Here we give calculated bulk modulus and lattice parameter a for 7 crystals of space group I-4. All values come from WC runs in SIESTA.

| crystal | bulk modulus (GPa) | a (Å) |
|---|---|---|
| MgHgSn2As4 | 53 | 6.14 |
| InTlAg2S4 | 62 | 5.85 |
| AlGaAg2Te4 | 52 | 6.30 |
| MgHgPb2As4 | 45 | 6.21 |
| Al2CuAuSe4 | 70 | 5.75 |
| MgCdSi2As4 | 64 | 5.94 |
| Li2LuYF8 | 86 | 5.17 |

As the lattice parameter a rises, the bulk modulus mostly drops, though not in every case. Compare AlGaAg2Te4 and MgHgPb2As4: AlGaAg2Te4 has the larger lattice parameter a, 6.30 Å against 6.21 Å, yet its bulk modulus of 52 GPa is higher than the 45 GPa found for MgHgPb2As4. The highest bulk modulus in the table belongs to Li2LuYF8 (86 GPa), the lowest to MgHgPb2As4 (45 GPa). The 3 crystals that contain magnesium have a mean bulk modulus of 54 GPa, the others 68 GPa.